**Calculated values: substitution energy and maximum gap near the Fermi level of aluminium-doped crystals**

The following 16 aluminium-doped crystals are shown with substitution energy and maximum gap near the Fermi level. The calculations used PBE and were run in Quantum ESPRESSO 7.5.

| crystal | crystal structure | defect | substitution energy (eV) | max. gap near the Fermi level (eV) |
|---|---|---|---|---|
| Si7Sn | P-4m2 | Al-doped, cell of 32 atoms | 0.615 | 0.321 |
| HfGeSn2N4 | Cm | Al-doped, cell of 32 atoms | -1.593 | 1.355 |
| Si5Ge3 | Cm | Al-doped, cell of 32 atoms | 0.631 | 0.535 |
| TiPtGe | half-Heusler | Al-doped, cell of 24 atoms | 0.296 | 0.794 |
| KMgAs | P4/nmm | Al-doped, cell of 24 atoms | 1.327 | 0.939 |
| MgZnF4 | Cmmm | Al-doped, −2% biaxial strain in the (001) plane, cell of 24 atoms | -1.362 | 4.426 |
| Ga6AsP5 | R3 | Al-doped, cell of 24 atoms | -0.406 | 1.218 |
| SiC | P6_3mc | Al-doped, cell of 48 atoms | 1.638 | 1.863 |
| Si5Ge | P-3m1 | Al-doped, cell of 48 atoms | 0.750 | 0.304 |
| MgZn2O3 | Imm2 | Al-doped, cell of 30 atoms | -2.641 | 1.510 |
| SiO2 | R32 | Al-doped, cell of 27 atoms | 2.419 | 5.350 |
| BaLaGaO4 | P2_12_12_1 | Al-doped, cell of 28 atoms | -2.820 | 4.042 |
| Mg2CdAsP | P3m1 | Al-doped, cell of 30 atoms | -0.212 | 0.571 |
| SiGeO4 | Cmmm | Al-doped, cell of 24 atoms | 0.763 | 2.806 |
| Si2GeN4 | Cc | Al-doped, cell of 28 atoms | -1.369 | 3.404 |
| Si7Ge5 | Cm | Al-doped, cell of 24 atoms | 0.680 | 0.408 |

The maximum gap near the Fermi level ranges from 0.304 eV for Al-doped Si5Ge to 5.350 eV for Al-doped SiO2. The maximum gap near the Fermi level does not follow the substitution energy in any clear way. For substitution energy, Al-doped Si5Ge and Al-doped SiGeO4 are close, at 0.750 eV and 0.763 eV. For maximum gap near the Fermi level they are far apart, at 0.304 eV and 2.806 eV. All defects here are neutral. The energies refer to exchange of atoms with the pure elements.